## Germanium-doped crystals: calculated change in volume per atom and distance to the site's neighbours

Covered here: 9 germanium-doped crystals, each with its change in volume per atom and distance to the site's neighbours as calculated by PBE in the unnamed plane-wave code.

\begin{tabular}{lrrrr}
\hline
crystal & crystal structure & defect & change in volume (\%) & mean distance to neighbours (Å) \\
\hline
InN & wurtzite & Ge-doped, cell of 36 atoms & 3.8 & 2.523 \\
Ga2InP3 & Cm & Ge-doped, −3.6\% biaxial strain in the (11-20) plane, cell of 24 atoms & 0.8 & 2.464 \\
GaInAsP & C222 & Ge-doped, −2.4\% biaxial strain in the (110) plane, cell of 32 atoms & 0.7 & 2.482 \\
GaN & zinc blende & Ge-doped, cell of 54 atoms & 0.7 & 1.919 \\
Nb4AsP3 & Cc & Ge-doped, cell of 32 atoms & 0.6 & 2.631 \\
AlGa2In2Sb5 & R3m & Ge-doped, cell of 40 atoms & 0.6 & 2.777 \\
Al4GaAs4P & R3m & Ge-doped, cell of 40 atoms & 0.2 & 2.475 \\
In2O3 & R-3c & Ge-doped, cell of 30 atoms & -1.2 & 2.003 \\
AlInBiP & Pm & Ge-doped, cell of 32 atoms & -2.0 & 2.608 \\
\hline
\end{tabular}

No clear relation between change in volume per atom and distance to the site's neighbours appears in this table. Values of distance to the site's neighbours range from 1.919 Å for Ge-doped GaN up to 2.777 Å for Ge-doped AlGa2In2Sb5. Mean distance to the site's neighbours: 2.620 Å for the 3 crystals that contain aluminium, 2.337 Å for the others.